With LDA in GPAW, the band gaps were calculated for 17 crystals of space group Cm. The table collects the results. Before these calculations, the crystal structures had been relaxed with PBE. Mean atomic masses are derived from the formulas and do not come from the calculations.

| crystal | band gap (eV) | mean atomic mass (u) |
|---|---|---|
| TiSiN2O | 1.96 | 23.99 |
| AlGa4N5 | 2.09 | 37.59 |
| Ga5AsN4 | 0.00 | 47.96 |
| Al2Ga2InAs2P3 | 0.92 | 55.10 |
| Al4SbAsP2 | 0.74 | 45.82 |
| YAl4GaN6 | 2.77 | 29.22 |
| HfTi3O8 | 2.25 | 37.51 |
| AlGaAsP | 1.07 | 50.65 |
| ZnCdO2 | 0.00 | 52.45 |
| Sc3CoBC3 | 0.00 | 30.08 |
| Si4GeC | 0.00 | 32.83 |
| TiTaSiGe | 0.00 | 82.38 |
| Si5Ge2C3 | 0.00 | 32.17 |
| GeSnSb4Se8 | 0.17 | 93.58 |
| Sc2Ga3InN6 | 1.15 | 41.50 |
| Al3Ga2As2P3 | 1.48 | 46.32 |
| Si5GeC2 | 0.00 | 29.63 |

No clear connection between band gap and mean atomic mass can be seen in these data. The 5 crystals that contain germanium have a mean band gap of 0.03 eV. For the others, the mean is 1.20 eV. Measured band gaps are usually larger than those calculated with LDA.